# A survey of net spin moment per atom and formation energy in crystals of space group F-43m

For 10 crystals of space group F-43m, the net spin moment per atom and formation energy were calculated with PBEsol, using SIESTA. The results are collected in the table that follows. The mean atomic mass in the table is not a result of the calculations. It follows directly from the chemical formula.

| crystal | mean atomic mass (u) | net moment per atom (μB) | formation energy (eV/atom) |
|---|---|---|---|
| CaTaFe4 | 74 | 1.0 | 0.126 |
| Cr4InAuTe8 | 110 | 0.8 | -0.112 |
| Mn4NiCuO8 | 34 | 0.7 | -1.604 |
| InFe4AuSe8 | 83 | 0.3 | -0.096 |
| GaCoNiCu | 63 | 0.2 | -0.050 |
| AlCoNiCu | 52 | 0.2 | -0.163 |
| NbCo4W | 85 | 0.2 | -0.102 |
| MgCo4NiO8 | 32 | 0.1 | -1.362 |
| RbKRhF6 | 38 | 0.1 | -2.371 |
| Al4NiPdO8 | 29 | 0.0 | -2.304 |

Among these crystals, CaTaFe4 has the highest formation energy, at 0.126 eV/atom, and RbKRhF6 the lowest, at -2.371 eV/atom. There is a general tendency for the formation energy to be higher where the mean atomic mass is higher. The tendency does not hold everywhere. For Cr4InAuTe8, the mean atomic mass is 110 u, above the 74 u of CaTaFe4, but the formation energy of Cr4InAuTe8, -0.112 eV/atom, is lower than that of CaTaFe4, 0.126 eV/atom. The comparison of NbCo4W with GaCoNiCu yields a further exception. Here NbCo4W shows the higher mean atomic mass, 85 u against 63 u for GaCoNiCu, and still its formation energy is lower, namely -0.102 eV/atom rather than -0.050 eV/atom. The 3 crystals that contain oxygen have a mean formation energy of -1.757 eV/atom, the others one of -0.395 eV/atom.

These calculations do not reveal whether each crystal can be made in practice. Some of the structures considered here are purely hypothetical.